## Table of films that contain sulfur with their band gap and ionisation energy

For 21 films that contain sulfur, the table gives the band gap and ionisation energy that r2SCAN calculations in the unnamed code yield.

\begin{tabular}{lrrrr}
\hline
crystal & crystal structure & film & band gap (eV) & ionisation energy (eV) \\
\hline
LaHS(100) & P4/nmm & 8.1 Å & 1.66 & 4.341 \\
ScTlS2(11-20) & P6\_3/mmc & 9.3 Å & 1.68 & 4.522 \\
NaCrS2(11-20) & R-3m & 7.1 Å & 0.58 & 4.577 \\
InCdSbS(11-20) & R3m & 11.0 Å & 1.18 & 5.142 \\
BaTiS4(001) & C2/c & 5.6 Å & 1.84 & 5.382 \\
Li5Ga5Te8S2(11-20) & – & 11 Å, S at the surface & 1.15 & 5.388 \\
InAg2BS4(100) & I-4 & 5.5 Å & 1.31 & 5.594 \\
YS2(010) & C2/m & 4.3 Å & 2.37 & 5.596 \\
ZnHg2TeS2(100) & Imm2 & 4.3 Å & 1.93 & 5.691 \\
Lu4S5O(100) & C2 & 9.8 Å & 2.91 & 5.839 \\
CdHg2Se2S(100) & Cmc2\_1 & 12.8 Å & 1.09 & 5.873 \\
ZnCd2Se2S(100) & I-4m2 & 4.2 Å & 2.37 & 5.936 \\
Cd5SeS4(11-20) & R3m & 6.2 Å & 2.09 & 6.053 \\
Ag2SO3(001) & P2\_1/c & 4.7 Å & 2.75 & 6.089 \\
Zn6Cd2S7O(11-20) & – & 8 Å, O at the surface & 2.41 & 6.186 \\
Zn2SeS(11-20) & P3m1 & 7.8 Å & 2.91 & 6.251 \\
Zn6Cd2SeS7(11-20) & – & 8 Å, Se at the surface & 2.74 & 6.386 \\
Mg2CdSeS2(100) & Cmc2\_1 & 12.3 Å & 3.13 & 6.440 \\
Zn3CdS4(11-20) & – & 8 Å, S at the surface & 2.77 & 6.448 \\
Al2S3(10-10) & R-3c & 3.5 Å & 3.49 & 6.553 \\
Li2SO4(100) & P2\_1/c & 8.1 Å & 6.69 & 7.474 \\
\hline
\end{tabular}

When we move to crystals whose band gap is larger, the ionisation energy mostly becomes higher too. Compare BaTiS4(001) with CdHg2Se2S(100): the band gap is 1.84 eV for BaTiS4(001) and 1.09 eV for CdHg2Se2S(100), while the ionisation energy is 5.382 eV and 5.873 eV. So the crystal with the larger band gap here has the lower ionisation energy. The comparison of Lu4S5O(100) with Zn6Cd2S7O(11-20) shows the same kind of departure. With 2.91 eV against 2.41 eV, Lu4S5O(100) has the larger band gap, but its ionisation energy of 5.839 eV is lower than that of Zn6Cd2S7O(11-20), which is 6.186 eV. The lowest ionisation energy belongs to LaHS(100) (4.341 eV), the highest ionisation energy to Li2SO4(100) (7.474 eV).